## Computed values: surface energy, minimum direct gap and electron affinity of films that contain iodine

This table holds calculated surface energy, minimum direct gap and electron affinity for 16 films that contain iodine. The method was PBEsol, run in VASP.

| crystal | crystal structure | film | surface energy (J/m²) | minimum direct gap (eV) | electron affinity (eV) |
|---|---|---|---|---|---|
| Cu2IN(100) | C2 | 4.7 Å | 0.46 | 0.4 | 5.025 |
| Mg2AsI(11-20) | R3m | 6.6 Å | 0.37 | 1.4 | 3.572 |
| BaIF(100) | P4/nmm | 9.2 Å | 0.36 | 3.8 | 1.466 |
| Zn2PI(11-20) | P3m1 | 6.0 Å | 0.35 | 2.1 | 3.518 |
| BiSI(010) | Pnma | 8.3 Å | 0.32 | 2.0 | 4.115 |
| CaI2(001) | Pnnm | 6.8 Å | 0.31 | 3.4 | 2.400 |
| Zn2AsI(11-20) | P3m1 | 4.2 Å | 0.22 | 2.9 | 3.073 |
| PbI2(001) | rutile | 7.1 Å | 0.22 | 1.6 | 4.065 |
| Cd2AsI(11-20) | R3m | 9.0 Å | 0.21 | 1.2 | 3.997 |
| InI(001) | Cmcm | 14.1 Å | 0.19 | 1.5 | 3.633 |
| CsPbI3(010) | Pnma | 9.5 Å | 0.16 | 2.7 | 2.973 |
| CuI(110) | zinc blende | 10.6 Å | 0.16 | 1.6 | 3.121 |
| Cs2IF(100) | P4/mbm | 4.4 Å | 0.13 | 2.6 | 0.959 |
| Tl3IBr2(11-20) | P-6m2 | 4.5 Å | 0.12 | 2.9 | 2.644 |
| Hg2AsI(11-20) | R3m | 9.0 Å | 0.10 | 1.3 | 3.941 |
| BaSrI2F2(11-20) | R-3m | 8.5 Å | 0.07 | 3.3 | 2.386 |

Compare the electron affinity with the minimum direct gap. In most cases the crystal whose electron affinity is larger has the smaller minimum direct gap. BiSI(010) is an exception. Its electron affinity is larger than that of Mg2AsI(11-20) (4.115 eV against 3.572 eV). Yet its minimum direct gap is larger: 2.0 eV against 1.4 eV. The same happens with CaI2(001) and Cs2IF(100). Of the two, CaI2(001) has the larger electron affinity: 2.400 eV as against 0.959 eV. But the minimum direct gap of CaI2(001) is larger than that of Cs2IF(100), at 3.4 eV as against 2.6 eV. 3 crystals in the table contain fluorine. Their mean minimum direct gap is 3.2 eV. The rest average 1.9 eV.